# Computed substitution energy, maximum atomic spin moment, change in volume per atom and maximum gap near the Fermi level for point defects in crystals that contain gallium

Each of the 9 point defects in crystals that contain gallium below is given with its substitution energy, maximum atomic spin moment, change in volume per atom and maximum gap near the Fermi level. These were calculated with r2SCAN+rVV10 in the unnamed plane-wave code.

| crystal | crystal structure | defect | substitution energy (eV) | max. spin moment of an atom (μB) | change in volume (%) | max. gap near the Fermi level (eV) |
|---|---|---|---|---|---|---|
| GaSe | P6_3/mmc | Fe-doped, cell of 32 atoms | 1.79 | 3.65 | −0.1 | 0.441 |
| Ga2Te5 | I4/m | Pb-doped, cell of 56 atoms | 1.07 | 0.11 | 1.1 | 0.491 |
| GaP | wurtzite | Ti-doped, cell of 36 atoms | 0.49 | 0.73 | 0.8 | 0.800 |
| GaN | wurtzite | Ni-doped, cell of 36 atoms | 3.01 | 1.76 | −0.2 | 1.115 |
| InGaZnO4 | R3m | Fe-doped, cell of 49 atoms | 1.31 | 3.95 | 0.3 | 1.309 |
| Ga2S3 | Cc | Pb-doped, cell of 30 atoms | 2.23 | 0.25 | 3.4 | 1.353 |
| MgGa2O4 | Imma | Zn-doped, cell of 56 atoms | 3.49 | 0.15 | 0.5 | 3.301 |
| YGaO3 | Pnma | Cd-doped, cell of 40 atoms | 4.65 | 0.20 | 2.7 | 4.008 |
| GaBO3 | R-3c | Zn-doped, cell of 40 atoms | 6.49 | 0.19 | 2.8 | 4.128 |

Where the maximum gap near the Fermi level is larger, the substitution energy is mostly higher as well. This does not hold for Ti-doped GaP and Fe-doped GaSe. Ti-doped GaP has the larger maximum gap near the Fermi level of the two, 0.800 eV against 0.441 eV. Its substitution energy of 0.49 eV is lower than the 1.79 eV of Fe-doped GaSe.

The substitution energy is highest for Zn-doped GaBO3 (6.49 eV) and lowest for Ti-doped GaP (0.49 eV). Of these crystals, 4 contain oxygen. Their mean substitution energy is 3.99 eV, against 1.72 eV for the others.

Defect energies are for neutral defects. Atoms are taken from or given to the pure elements.